Calculations with PET-OMat-S in UPET provide the minimum optical phonon frequency, formation energy and maximum zone-centre phonon frequency without LO shift of the 11 crystals of three elements gathered in the table below.

| crystal | min. optical phonon at Γ (cm⁻¹) | formation energy (eV/atom) | max. phonon at Γ, no LO shift (cm⁻¹) |
|---|---|---|---|
| Hf2GeSn (P3m1) | 46.74 | 0.37 | 179.01 |
| CuAuGe2 (Pmn2_1) | 25.73 | 0.07 | 207.72 |
| GaCu2Ag (F-43m) | 119.97 | 0.03 | 177.77 |
| CsYCd8 (C2/m) | 23.39 | −0.10 | 143.69 |
| GaInN2 (R3m) | 106.88 | −0.17 | 621.98 |
| GaIn3Br3 (Pm-3m) | 23.82 | −0.55 | 111.16 |
| Al3CoRu2 (Pmmm) | 80.21 | −0.62 | 378.49 |
| Mg2HgTe3 (P3m1) | 23.62 | −0.63 | 258.31 |
| HfTiB2 (Pmc2_1) | 136.62 | −0.77 | 722.81 |
| HfTaC2 (P4/mmm) | 159.06 | −0.85 | 624.58 |
| Ti3CN2 (Immm) | 236.44 | −1.51 | 650.46 |

The highest formation energy in the table belongs to Hf2GeSn and the lowest to Ti3CN2, the two values being 0.37 eV/atom and −1.51 eV/atom. A tendency can be seen between the two properties, in that a higher maximum zone-centre phonon frequency without LO shift usually comes with a lower formation energy. A departure from this tendency is seen for CuAuGe2 and GaIn3Br3. Of the two, CuAuGe2 has the higher maximum zone-centre phonon frequency without LO shift, 207.72 cm⁻¹ compared with 111.16 cm⁻¹, whereas its formation energy, 0.07 eV/atom, is higher than the −0.55 eV/atom of GaIn3Br3. The tendency is broken as well by Hf2GeSn and CsYCd8. Of the two, Hf2GeSn has the higher maximum zone-centre phonon frequency without LO shift (179.01 cm⁻¹ against 143.69 cm⁻¹), whereas its formation energy is higher: 0.37 eV/atom for Hf2GeSn and −0.10 eV/atom for CsYCd8.